Crystals of three elements: volume per atom and density

What follows is a table of volume per atom and density for 13 crystals of three elements, computed with PBE in VASP 6.6.1. Mean atomic mass in the table comes from the formula, not from the calculations.

| crystal | structure | mean atomic mass (u) | volume per atom (Å³) | density (g/cm³) |
|---|---|---|---|---|
| BaAl2Si2 | Pnma | 49.49 | 23.5 | 3.500 |
| Cs3Sb2Br9 | P-3m1 | 97.24 | 40.8 | 3.958 |
| Si3Ge4Sn | Cm | 61.69 | 23.7 | 4.322 |
| Cs3YbF6 | Fm-3m | 68.58 | 24.8 | 4.598 |
| MgZn3O4 | R3m | 35.56 | 12.3 | 4.785 |
| Sc3GaN4 | I4/mmm | 32.58 | 11.2 | 4.828 |
| Co3NiSi8 | R-3m | 38.35 | 12.9 | 4.936 |
| TiAlAs | Fdd2 | 49.92 | 16.0 | 5.189 |
| LaMo6Se8 | R-3 | 89.76 | 21.3 | 6.984 |
| Mn6AlSi | Pm-3 | 48.09 | 11.2 | 7.117 |
| Zr2TaC3 | P-3m1 | 66.57 | 12.4 | 8.932 |
| CoAgRu2 | Pmmm | 92.24 | 14.2 | 10.820 |
| VWN2 | P3m1 | 65.70 | 9.5 | 11.447 |

Mostly, the crystals with a higher density show a smaller volume per atom. CoAgRu2 goes against this: its density is higher than that of Sc3GaN4 (10.820 g/cm³ against 4.828 g/cm³), yet its volume per atom is larger, 14.2 Å³ against 11.2 Å³. It may look odd that CoAgRu2 is denser than Sc3GaN4 when its volume per atom is larger. The explanation is the heavier atoms of CoAgRu2, 92.24 u on average against 32.58 u, and density is just that mass divided by the volume per atom. Of all entries, Cs3Sb2Br9 shows the largest volume per atom, 40.8 Å³, and VWN2 the smallest, 9.5 Å³.